### Crystals that contain silicon: effective hole masses

The entries in the table are the effective hole masses of 14 crystals that contain silicon, computed with PBEsol in SIESTA. The atomic positions and cell shapes had already been relaxed with PBE before the present calculations. Unlike the other columns, the mean atomic mass needs no calculation. It is fixed by the formula alone.

| crystal | mean atomic mass (u) | hole mass (mₑ) |
|---|---|---|
| Al2Ga2SiO8 (C2/m) | 26.88 | 3.422 |
| ScTaSi2O8 (I-4m2) | 34.17 | 2.401 |
| TaInSi2O8 (I-4m2) | 39.99 | 2.371 |
| ScGaSi2O7 (C2) | 25.71 | 2.250 |
| TiSi2O6 (C222) | 22.23 | 2.117 |
| Zr6SiGeO16 (C2) | 37.67 | 2.056 |
| Zr3Si3N8 (R3) | 33.57 | 1.895 |
| ZrSi3O8 (P-4m2) | 25.29 | 1.786 |
| Hf3Si3N8 (R3) | 52.27 | 1.770 |
| ZrSiC2 (R3m) | 35.83 | 0.772 |
| Si5GeC6 (P3m1) | 23.76 | 0.608 |
| Si4SnC5 (R3m) | 29.11 | 0.576 |
| Si13Ge (R3m) | 31.27 | 0.210 |
| Mg2SiSnAs4 (C2) | 61.89 | 0.172 |

If the crystals are sorted by mean atomic mass, their effective hole mass shows no clear pattern. The largest effective hole mass in the table belongs to Al2Ga2SiO8 (3.422 mₑ), the smallest to Mg2SiSnAs4 (0.172 mₑ). If we separate the 7 crystals that contain oxygen from the others, their mean effective hole mass is 2.343 mₑ against 0.858 mₑ.